This section reports Fermi velocity, density of states near the Fermi level and lattice parameter c of 14 crystals of the CdI2 type, computed with r2SCAN in the unnamed code.

| crystal | mean Fermi velocity (×10⁵ m/s) | DOS within 0.2 eV of the Fermi level (states/eV per atom) | c (Å) |
|---|---|---|---|
| CdSi2 | 11.65 | 0.21 | 4.9539 |
| LiCu2 | 9.88 | 0.28 | 6.4301 |
| In2Cu | 11.48 | 0.32 | 6.3255 |
| Ag2Pt | 9.37 | 0.34 | 7.1235 |
| Zr2S | 3.98 | 0.36 | 5.6574 |
| Ta2Si | 4.94 | 0.36 | 5.4479 |
| W2C | 7.11 | 0.45 | 4.6536 |
| Al2Ru | 5.89 | 0.51 | 6.2390 |
| Nb2B | 4.04 | 0.64 | 5.0287 |
| TaRe2 | 6.38 | 0.72 | 2.7639 |
| Cu2Rh | 3.77 | 0.82 | 6.2700 |
| Nb2W | 4.86 | 0.92 | 2.8215 |
| PtRu2 | 5.43 | 0.99 | 6.6856 |
| Ta2Nb | 3.97 | 1.25 | 2.8719 |

Ta2Nb has the highest density of states near the Fermi level in this set (1.25 states/eV per atom). The lowest value is that of CdSi2 (0.21 states/eV per atom). A higher density of states near the Fermi level mostly goes with a lower Fermi velocity in this set. The tendency does not hold for TaRe2 compared with Zr2S. With a higher density of states near the Fermi level (0.72 states/eV per atom, against 0.36 states/eV per atom for Zr2S), TaRe2 has a higher Fermi velocity, 6.38 ×10⁵ m/s against 3.98 ×10⁵ m/s. The 3 crystals that contain niobium have a mean density of states near the Fermi level of 0.94 states/eV per atom. For the others the mean is 0.49 states/eV per atom.